The lattice parameter b, density, lattice parameter c and band gap of 8 crystals of space group Pm that contain arsenic were computed at the HSE06 level with VASP. The table below gives the results.

<table>
<tr><th>crystal</th><th>b (Å)</th><th>density (g/cm³)</th><th>c (Å)</th><th>band gap (eV)</th></tr>
<tr><td>Bi3As5Te6</td><td>4.153</td><td>7.1</td><td>14.16</td><td>0.0</td></tr>
<tr><td>Bi2SbAs5Te6</td><td>4.132</td><td>6.8</td><td>14.20</td><td>0.0</td></tr>
<tr><td>BiSb2As5Te6</td><td>4.112</td><td>6.5</td><td>14.11</td><td>0.0</td></tr>
<tr><td>Sb3As5Te6</td><td>4.097</td><td>6.3</td><td>14.08</td><td>0.0</td></tr>
<tr><td>AlGa4In3As8</td><td>4.117</td><td>5.2</td><td>14.27</td><td>0.7</td></tr>
<tr><td>ScAlGa4In2As8</td><td>4.112</td><td>4.9</td><td>14.28</td><td>0.9</td></tr>
<tr><td>Sc2AlGa4InAs8</td><td>4.100</td><td>4.6</td><td>14.31</td><td>1.2</td></tr>
<tr><td>Sc3AlGa4As8</td><td>4.101</td><td>4.3</td><td>14.37</td><td>1.4</td></tr>
</table>

Bi3As5Te6 had the largest lattice parameter b, at 4.153 Å, and Sb3As5Te6 the smallest, at 4.097 Å. The lattice parameter b mostly rose with the density across the table. An exception appeared between Sb3As5Te6 and ScAlGa4In2As8. The density was 6.3 g/cm³ for Sb3As5Te6 and 4.9 g/cm³ for ScAlGa4In2As8, but the lattice parameter b was 4.097 Å and 4.112 Å, so the lattice parameter b of Sb3As5Te6 was smaller. Averaged over the 3 crystals that contain bismuth, the lattice parameter b was 4.132 Å, against 4.105 Å for the rest.